## Work function and density of states near the Fermi level for a set of films with (100) faces

In the following table, 8 films with (100) faces are compared by their work function and density of states near the Fermi level, each value calculated with PBEsol in GPAW. All calculations start from structures relaxed earlier with PBE.

```
crystal         crystal structure                     film  work function (eV)  DOS within 0.2 eV of the Fermi level (states/eV per atom)
WP(100)                      Pnma                    5.8 Å                5.11                                                       0.57
CoPdSi2(100)                 P2_1                   13.9 Å                4.74                                                       0.49
TiGa3(100)                 I4/mmm                    9.5 Å                4.46                                                       0.72
Mo2SiGe(100)                    –  10 Å, Mo at the surface                4.34                                                       0.79
VWMoSi2Ge(100)                  –    8 Å, V at the surface                4.05                                                       0.79
LaCu2Si2(100)              I4/mmm                    8.3 Å                3.93                                                       0.51
HfW(100)                     Cmmm                    6.7 Å                3.67                                                       1.47
Ti3CuSi2(100)                   –  10 Å, Cu at the surface                3.14                                                       0.86
```

Of all the entries, HfW(100) reaches the highest density of states near the Fermi level and CoPdSi2(100) the lowest density of states near the Fermi level, at 1.47 states/eV per atom and 0.49 states/eV per atom respectively. Where the work function is larger, the density of states near the Fermi level is mostly lower. Against this trend, TiGa3(100) has a larger work function than LaCu2Si2(100) (4.46 eV and 3.93 eV), but a density of states near the Fermi level that is higher, 0.72 states/eV per atom as opposed to 0.51 states/eV per atom.